The table below lists shear modulus and maximum zone-centre phonon frequency without LO shift for 7 crystals that contain titanium. All values were calculated with MACE-MPA-0 in MACE.

| crystal | shear modulus (GPa) | max. phonon at Γ, no LO shift (cm⁻¹) |
|---|---|---|
| ZrTi2N3 (Immm) | 124.58 | 542.78 |
| Ti3Cr2N5 (C2/m) | 119.13 | 490.19 |
| TiTaSi3Ge (C2) | 121.57 | 364.55 |
| TiTaSi2 (Pmm2) | 46.78 | 345.09 |
| TiSnS4 (Imma) | 23.88 | 322.07 |
| TiCo2Ag (P4/mmm) | 75.33 | 259.56 |
| TiMnSbAs (P3m1) | 48.13 | 215.06 |

- Crystals with a higher shear modulus mostly have a higher maximum zone-centre phonon frequency without LO shift as well. It is a tendency, not a strict rule.
- Compare TiCo2Ag with TiTaSi2. TiCo2Ag has the higher shear modulus of the two, 75.33 GPa against 46.78 GPa. Its maximum zone-centre phonon frequency without LO shift is still lower, 259.56 cm⁻¹ against 345.09 cm⁻¹.
- ZrTi2N3 has the highest maximum zone-centre phonon frequency without LO shift in the table, at 542.78 cm⁻¹. TiMnSbAs has the lowest, at 215.06 cm⁻¹.